Calculated band gaps of crystals of space group P4/nmm that contain tellurium

Calculated with PBE in Quantum ESPRESSO, the band gaps of 6 crystals of space group P4/nmm that contain tellurium are collected in the table below. The column of mean atomic mass needs no calculation, since it follows from the formula.

| crystal | mean atomic mass (u) | band gap (eV) |
|---|---|---|
| CsNaTe | 94 | 1.98 |
| LaSbTe | 129 | 0.00 |
| RbCuTe | 92 | 0.54 |
| HfSiTe | 111 | 0.00 |
| YTeF | 79 | 0.51 |
| LaTaTe | 149 | 0.00 |

Taken over the whole table, a lower mean atomic mass is mostly found together with a larger band gap. An exception is CsNaTe against YTeF: CsNaTe has the larger band gap of the two (1.98 eV against 0.51 eV), yet its mean atomic mass of 94 u is higher than that of YTeF (79 u).